Here we have 9 crystals of space group P4/mmm that contain fluorine. For each one the table gives the bulk modulus and transverse speed of sound. These are calculated values, from PET-OMAD-S runs in UPET 0.3.1.

```
crystal	bulk modulus (GPa)	transverse speed of sound (km/s)
ZrSF2	91.6	3.591
CaPbF4	76.8	2.228
SnSF2	61.4	3.058
BaPbF4	63.1	1.688
HfSF2	100.0	3.028
TiSF2	97.7	4.282
Cs2HF	18.0	1.460
K2HF	20.7	2.606
CsRbF2	26.3	1.702
```

A rough rule holds in this set. A higher transverse speed of sound tends to come with a higher bulk modulus. Treat it as a tendency only. The trend does not hold for every pair. Compare K2HF with BaPbF4. The transverse speed of sound of K2HF is 2.606 km/s, that of BaPbF4 is 1.688 km/s. But the bulk modulus of K2HF is lower, at 20.7 GPa against 63.1 GPa.

A further case is ZrSF2 versus HfSF2. ZrSF2 has the higher transverse speed of sound, 3.591 km/s compared with 3.028 km/s. Even so, its bulk modulus is lower. It comes to 91.6 GPa, while HfSF2 has 100.0 GPa. In this table, 4 crystals contain sulfur. Their mean bulk modulus is 87.7 GPa. The remaining crystals average 41.0 GPa. Start with the extremes. HfSF2 has the highest bulk modulus in the table, at 100.0 GPa. Cs2HF has the lowest, at 18.0 GPa. The values TiSF2 97.7 GPa, ZrSF2 91.6 GPa, HfSF2 100.0 GPa come from one group of the periodic table. Only one element changes. Here the bulk modulus shows no steady trend.